# Computed effective hole mass, static permittivity and electronic permittivity: crystals that contain oxygen

In the table, 9 crystals that contain oxygen are given with their effective hole mass, static permittivity and electronic permittivity, which were obtained from PBEsol calculations in the unnamed code.

| crystal | structure | hole mass (mₑ) | static relative permittivity | electronic relative permittivity |
|---|---|---|---|---|
| Y2Au2S3O | Pm | 0.817 | 14.10 | 7.604 |
| Sc2O3 | C2/m | 2.574 | 20.18 | 4.675 |
| MgAs2O6 | C2/m | 2.933 | 19.45 | 3.474 |
| Na2MoO4 | spinel | 6.270 | 6.43 | 2.940 |
| Na4WMoO8 | F-43m | 5.051 | 6.27 | 2.903 |
| LuYAl2O6 | Imm2 | 1.025 | 29.80 | 4.244 |
| SnSiO4 | P2 | 5.327 | 7.36 | 3.258 |
| LiNbO3 | R-3 | 1.715 | 22.21 | 4.489 |
| TiSi3O8 | C2/m | 1.476 | 26.05 | 4.585 |

In general, the effective hole mass is smaller where the static permittivity is higher. An exception is found for LiNbO3 and Y2Au2S3O: the static permittivity of LiNbO3 is higher (22.21 against 14.10), yet its effective hole mass is larger (1.715 mₑ against 0.817 mₑ). The static permittivity of LuYAl2O6, 29.80, is the highest value in the table. At the other end, 6.27 is obtained for Na4WMoO8.